The table lists 19 point defects in crystals that contain zinc with their maximum gap near the Fermi level and change in volume per atom. All values were calculated with PBE in VASP 6.6.1.

| crystal | crystal structure | defect | max. gap near the Fermi level (eV) | change in volume (%) |
|---|---|---|---|---|
| Zn4Te2SeS | P3m1 | Cd-doped, cell of 32 atoms | 0.255 | 1.5 |
| Mg2Zn2HgTe5 | R3m | Ag-doped, cell of 30 atoms | 0.507 | -0.6 |
| ZnO | wurtzite | N-doped, cell of 36 atoms | 0.542 | -0.1 |
| MgZn2Cd2O5 | R3m | Sb-doped, cell of 30 atoms | 0.734 | 0.3 |
| ZnIn2Te4 | I-4 | Si-doped, −1.6% biaxial strain in the (001) plane, cell of 35 atoms | 0.753 | -0.2 |
| Zn3CdSe4 | Pmm2 | Br-doped, +1.2% biaxial strain in the (100) plane, cell of 32 atoms | 0.758 | 1.5 |
| ZnIn4CdO8 | F-43m | Cl-doped, cell of 28 atoms | 0.764 | 4.4 |
| ZnS | P6_3mc | 25% Cl, +2.4% biaxial strain in the (0001) plane | 0.868 | 7.6 |
| MgZn2O3 | P6_3mc | F-doped, cell of 36 atoms | 1.032 | 1.9 |
| Zn3Se2S | P6_3mc | 8.33% I | 1.051 | 3.3 |
| MgZnCd2Se4 | I-4 | Na-doped, cell of 32 atoms | 1.078 | 1.2 |
| Mg2Zn2TeSe3 | Fmm2 | 12.5% Ga | 1.148 | 1.3 |
| ZnSe | wurtzite | Mg-doped, cell of 36 atoms | 1.238 | 0.8 |
| MgZnSe2 | P3m1 | Br-doped, cell of 36 atoms | 1.248 | 2.1 |
| Zn2CdS3 | R3 | N-doped, cell of 24 atoms | 1.405 | -4.0 |
| ZnSiH6 | Imma | F-doped, cell of 32 atoms | 1.540 | 1.3 |
| MgZnAl4O8 | F-43m | Pb-doped, cell of 28 atoms | 1.550 | 6.8 |
| ZnF2 | rutile | Cu-doped, cell of 24 atoms | 1.705 | -0.3 |
| Mg3Zn4CdS8 | Pm | 12.5% Al | 2.130 | 1.0 |

The maximum gap near the Fermi level ranges from 0.255 eV for Cd-doped Zn4Te2SeS to 2.130 eV for Mg3Zn4CdS8 with 12.5% Al. Knowing the maximum gap near the Fermi level of a crystal here does not tell us much about its change in volume per atom. The mean maximum gap near the Fermi level is 0.666 eV for the 4 crystals that contain tellurium, and 1.176 eV for the rest.